The data set covers 11 crystals of space group Pmc2_1. Their volume per atom and formation energy are computed values, from PBEsol calculations run in SIESTA.

```
crystal   volume per atom (Å³)  formation energy (eV/atom)
ZnCdSnO4                  11.9                       -1.45
LiInSnO4                  12.0                       -1.66
InAgSnO4                  13.2                       -1.21
CaF2                      14.1                       -3.88
TiPdSi2                   14.6                       -0.55
Pt2MoSi3                  14.6                       -0.68
NiPtGe2                   14.8                       -0.39
LiHS                      15.5                       -0.83
ZrNbSi2                   16.2                       -0.82
Zn2SeS                    21.2                       -0.70
AlInP2                    23.1                       -0.38
```

Of the crystals listed, ZnCdSnO4 has the smallest volume per atom (11.9 Å³) and AlInP2 the largest (23.1 Å³). There is a broad tendency for a higher formation energy to go with a larger volume per atom. The trend does not hold for TiPdSi2 and ZrNbSi2. Although TiPdSi2 has the higher formation energy of the two (-0.55 eV/atom versus -0.82 eV/atom), its volume per atom of 14.6 Å³ is smaller than that of ZrNbSi2 (16.2 Å³). The mean volume per atom is 12.4 Å³ for the 3 crystals that contain tin and 16.8 Å³ for those that do not.